Crystals of space group P6/mmm compared by volume per atom and density

Using the unnamed code with PBE, we calculated the volume per atom and density of 14 crystals of space group P6/mmm. Here are the numbers. The mean atomic mass in the table comes straight from the formula, not from the calculations.

| crystal | volume per atom (Å³) | density (g/cm³) | mean atomic mass (u) |
|---|---|---|---|
| W2S | 16.71 | 13.2 | 133.2 |
| TaH | 13.12 | 11.5 | 91.0 |
| AlRh2 | 14.61 | 8.8 | 77.6 |
| TiCo | 13.86 | 6.4 | 53.4 |
| GaAs | 19.18 | 6.3 | 72.3 |
| TiTe3 | 31.45 | 5.7 | 107.7 |
| RbGe5 | 25.34 | 4.9 | 74.8 |
| HfC5 | 13.53 | 4.9 | 39.8 |
| GaIn3P2 | 33.65 | 3.9 | 79.4 |
| ZrTi2Si2 | 29.05 | 2.8 | 48.6 |
| Al2GaP3 | 29.82 | 2.0 | 36.1 |
| MgSi4N | 26.32 | 1.6 | 25.1 |
| ZnCl4 | 48.87 | 1.4 | 41.4 |
| RbMgH2 | 41.48 | 1.1 | 27.9 |

Broadly speaking, the crystals whose density is higher are the ones whose volume per atom is smaller. The trend does not hold for W2S and HfC5. The density is 13.2 g/cm³ for W2S and 4.9 g/cm³ for HfC5, while the volume per atom is 16.71 Å³ for W2S, which is larger than the 13.53 Å³ of HfC5.

Although each atom in W2S takes up more room than in HfC5, W2S is denser, because its mean atomic mass is higher: 133.2 u compared with 39.8 u. The volume per atom is largest for ZnCl4 (48.87 Å³) and smallest for TaH (13.12 Å³).

Volumes from PBE tend to come out a little larger than measured ones, which makes the densities a little too low.